The table below lists the mean nearest-neighbour distance, electron affinity and ionisation energy of 13 films with (110) faces, all calculated with PBE in Quantum ESPRESSO.

```
crystal,crystal structure,film,mean nearest-neighbour distance (Å),electron affinity (eV),ionisation energy (eV)
CsCl(110),rock salt,12.5 Å,3.44,1.318,5.442
CsTlICl(110),P4mm,7.0 Å,3.15,1.696,5.031
NbP(110),I4_1md,8.3 Å,2.48,3.952,3.970
InCuSe2(110),I-42d,4.2 Å,2.46,4.087,5.247
CuBr(110),zinc blende,10.1 Å,2.42,4.003,5.027
ScInN2(110),P4/mmm,9.2 Å,2.23,3.836,3.856
YN(110),rock salt,3.5 Å,2.16,1.893,2.706
ScN(110),rock salt,9.6 Å,2.12,2.921,3.413
SiS2(110),–,"10 Å, S at the surface",2.10,4.316,6.749
InN(110),zinc blende,3.6 Å,2.07,4.309,5.456
BeS(110),zinc blende,5.2 Å,2.05,4.307,6.513
ZnO(110),zinc blende,4.9 Å,1.91,4.365,5.889
V2Cd2O7(110),C2/m,11.1 Å,1.82,4.605,7.222
```

As a rule of thumb for this table, a larger electron affinity goes along with a smaller mean nearest-neighbour distance, though not in every case. InCuSe2(110) and ScN(110) break the pattern: InCuSe2(110) has the larger electron affinity of the two (4.087 eV versus 2.921 eV), and still its mean nearest-neighbour distance (2.46 Å) is larger than that of ScN(110) (2.12 Å).

A further exception is found in NbP(110) and YN(110), where NbP(110) has the larger electron affinity of the two (3.952 eV versus 1.893 eV) while its mean nearest-neighbour distance (2.48 Å) is larger than that of YN(110) (2.16 Å). Of all the crystals in the table, CsCl(110) has the largest mean nearest-neighbour distance at 3.44 Å, while V2Cd2O7(110) has the smallest at 1.82 Å.